# Results for crystals of four elements: minimum direct gap and shear modulus

The table below gives the minimum direct gap and shear modulus of 8 crystals of four elements, all calculated with PBEsol in the unnamed code.

```
crystal	structure	minimum direct gap (eV)	shear modulus (GPa)
Cu2B2SeS3	C2	1.454	63
Zn3CdSO3	Pm	0.196	28
Cd2GeSnO6	R3	0.870	80
Ba2ScNbO6	P4/mmm	0.696	97
Sc4AlInN6	C2/m	1.607	142
Zn4TeSe2S	I-42m	1.296	29
Li2TiWO6	P4/m	1.930	105
Ga4SbAsP2	I-42m	0.548	43
```

Of all the crystals here, Sc4AlInN6 has the highest shear modulus (142 GPa) and Zn3CdSO3 the lowest (28 GPa). In most cases a larger minimum direct gap goes with a higher shear modulus, although there are exceptions. Cu2B2SeS3 has a larger minimum direct gap than Ba2ScNbO6 (1.454 eV against 0.696 eV), but its shear modulus, 63 GPa, is lower than that of Ba2ScNbO6, 97 GPa.